### Transverse speed of sound and lattice parameter a in crystals of space group I-42m

Calculations with MACE-MPA-0+D3(BJ) in MACE 0.3.16 give the transverse speed of sound and lattice parameter a shown here. The set holds 10 crystals of space group I-42m. Unlike the other values, the mean atomic mass is not computed. It is read off the formula.

| crystal | transverse speed of sound (km/s) | a (Å) | mean atomic mass (u) |
|---|---|---|---|
| Au2HgSiTe4 | 1.1 | 6.3674 | 141.63 |
| Ag2HgSiTe4 | 1.3 | 6.3624 | 119.35 |
| CdAg2SiTe4 | 1.4 | 6.3454 | 108.33 |
| AlCd2AgTe4 | 1.5 | 6.4976 | 108.76 |
| LiAlCd2Te4 | 1.5 | 6.4605 | 96.14 |
| Cu2HgSiTe4 | 1.7 | 6.1315 | 108.27 |
| Mg2AlAgSe4 | 2.0 | 5.9936 | 62.42 |
| LiMg2AlSe4 | 2.3 | 5.8601 | 49.80 |
| Zr2GeSnO8 | 3.4 | 5.0388 | 41.81 |
| KYSi2O6 | 5.7 | 5.0949 | 28.02 |

Of all the crystals here, KYSi2O6 has the highest transverse speed of sound. Its value is 5.7 km/s. The lowest transverse speed of sound is that of Au2HgSiTe4, 1.1 km/s. There is a tendency here. Crystals with a higher transverse speed of sound mostly show a lower mean atomic mass. Not every crystal fits. AlCd2AgTe4 has a higher transverse speed of sound than CdAg2SiTe4 (1.5 km/s against 1.4 km/s), but a higher mean atomic mass (108.76 u against 108.33 u). In the series Cu2HgSiTe4 1.7 km/s, Ag2HgSiTe4 1.3 km/s, Au2HgSiTe4 1.1 km/s, only one element is replaced, down the same group. The transverse speed of sound drops step by step. A mean transverse speed of sound of 1.4 km/s holds for the 6 crystals that contain tellurium. The remaining crystals average 3.4 km/s.